Point defects in crystals that contain cobalt, maximum shift of a host atom and defect formation energy from calculation

The maximum shift of a host atom and defect formation energy of 7 point defects in crystals that contain cobalt were calculated with PET-OMat-S in UPET and are tabulated below.

```
crystal,crystal structure,defect,max. shift of a host atom (Å),defect formation energy (eV)
Co3NiSi8,Pm-3m,"Si-on-Co antisite, cell of 24 atoms",0.1,3.206
Al2CoRh,P4/mmm,"Rh vacancy, cell of 31 atoms",0.1,2.451
CoNi3Si8,Cmmm,"Si vacancy (next to 4 Ni), cell of 23 atoms",0.1,1.349
Al2CoCu,P4/mmm,"Cu-on-Co antisite, cell of 32 atoms",0.0,0.871
Al4CoIr2,R-3m,"Al interstitial, cell of 29 atoms",0.2,-0.045
Al4CoNiRu2,R-3m,"Ni-on-Co antisite, cell of 32 atoms",0.0,-0.128
CoNiSi4,Pmmn,"Co interstitial, cell of 25 atoms",0.1,-0.210
```

Maximum shift of a host atom and defect formation energy are not clearly related in these crystals. Among these crystals the defect formation energy is highest for the Si-on-Co antisite in Co3NiSi8 (3.206 eV) and lowest for the Co interstitial in CoNiSi4 (−0.210 eV). The defects are neutral, and their energies refer to atoms exchanged with the pure elements.